We calculate the surface energy, work function, mean nearest-neighbour distance and density of states near the Fermi level of 18 films that contain nickel with PBEsol in the unnamed plane-wave code, and the following table reports the results.

| crystal | crystal structure | film | surface energy (J/m²) | work function (eV) | mean nearest-neighbour distance (Å) | DOS within 0.2 eV of the Fermi level (states/eV per atom) |
|---|---|---|---|---|---|---|
| NiB(001) | Cmcm | 8.9 Å | 2.8 | 5.29 | 1.93 | 0.29 |
| NiGe(100) | Pnma | 10.6 Å | 2.0 | 4.72 | 2.34 | 0.44 |
| InNi3(0001) | P6_3/mmc | 4.2 Å | 1.7 | 4.70 | 2.46 | 1.33 |
| In2Ni2Au(11-20) | P3m1 | 6.4 Å | 1.2 | 4.58 | 2.55 | 0.59 |
| NiPtSi(100) | I-4m2 | 5.8 Å | 1.7 | 4.95 | 2.33 | 0.30 |
| AlNiCu(11-20) | P3m1 | 8.0 Å | 1.8 | 4.41 | 2.39 | 0.62 |
| NiPdSn4(101) | P4/mmm | 11.0 Å | 0.7 | 4.27 | 2.67 | 0.50 |
| NiRuSi4(101) | P4/mmm | 6.4 Å | 1.3 | 5.06 | 2.31 | 0.41 |
| CoNiSi4(10-10) | R-3m | 4.4 Å | 2.0 | 4.62 | 2.25 | 0.44 |
| NiCu2Pt(010) | Cm | 7.9 Å | 2.2 | 4.82 | 2.47 | 0.95 |
| Ni2Pd4Si3(010) | Amm2 | 15.9 Å | 2.1 | 4.80 | 2.35 | 0.28 |
| CoNiRu(010) | P2_1/m | 6.4 Å | 2.9 | 4.63 | 2.40 | 1.53 |
| AlNiCu2(110) | F-43m | 6.0 Å | 1.8 | 4.92 | 2.43 | 0.49 |
| Fe6Co5Ni(010) | Cmmm | 5.9 Å | 2.7 | 4.98 | 2.38 | 0.97 |
| NiRuGe2(001) | P2_1 | 9.5 Å | 2.1 | 4.57 | 2.38 | 0.59 |
| NiPdSiGe(010) | Pmc2_1 | 11.9 Å | 1.8 | 4.34 | 2.35 | 0.44 |
| CaZnNiP2(100) | I-4m2 | 5.8 Å | 1.0 | 4.17 | 2.41 | 0.45 |
| Al4Ni3(001) | C2/m | 12.4 Å | 2.3 | 4.80 | 2.41 | 0.53 |

Crystals with a higher density of states near the Fermi level mostly have a larger mean nearest-neighbour distance as well. Compare CoNiRu(010) with NiPdSn4(101). The density of states near the Fermi level of CoNiRu(010) is higher (1.53 states/eV per atom against 0.50 states/eV per atom), while its mean nearest-neighbour distance is smaller (2.40 Å against 2.67 Å). The density of states near the Fermi level spans a range from 0.28 states/eV per atom for Ni2Pd4Si3(010) to 1.53 states/eV per atom for CoNiRu(010). A mean density of states near the Fermi level of 0.98 states/eV per atom characterizes the 3 crystals that contain cobalt, compared with 0.55 states/eV per atom for the others.